The following table contains calculated minimum direct gap, Poisson's ratio, longitudinal speed of sound and lattice parameter a for 8 crystals of space group P-4m2. The calculations used vdW-DF-cx as implemented in SIESTA 5.4.2.

| crystal | minimum direct gap (eV) | Poisson's ratio | longitudinal speed of sound (km/s) | a (Å) |
|---|---|---|---|---|
| SiSnC2 | 2.026 | 0.2057 | 7.7 | 3.33 |
| Al2SbAs | 0.758 | 0.2679 | 5.1 | 4.21 |
| HfSnC2 | 0.798 | 0.3449 | 4.9 | 3.59 |
| Al3CuP2Te2 | 0.652 | 0.3043 | 5.2 | 4.07 |
| Si3Ge | 0.658 | 0.2194 | 7.2 | 3.92 |
| Si3Sn | 0.487 | 0.2418 | 6.1 | 4.06 |
| Al3CuP2Se2 | 0.969 | 0.3087 | 5.8 | 3.92 |
| AgGaS2 | 0.667 | 0.3859 | 4.4 | 3.75 |

The highest and lowest values of the longitudinal speed of sound are those of SiSnC2 (7.7 km/s) and AgGaS2 (4.4 km/s). A higher Poisson's ratio tends to accompany a lower longitudinal speed of sound, though not in every case.

Contrary to this tendency, the longitudinal speed of sound of Al3CuP2Se2 (5.8 km/s) is higher than that of Al2SbAs (5.1 km/s), even though the Poisson's ratio of Al3CuP2Se2 (0.3087) is higher than that of Al2SbAs (0.2679). The 3 crystals in the table that contain silicon differ in mean longitudinal speed of sound from the others: 7.0 km/s compared with 5.1 km/s.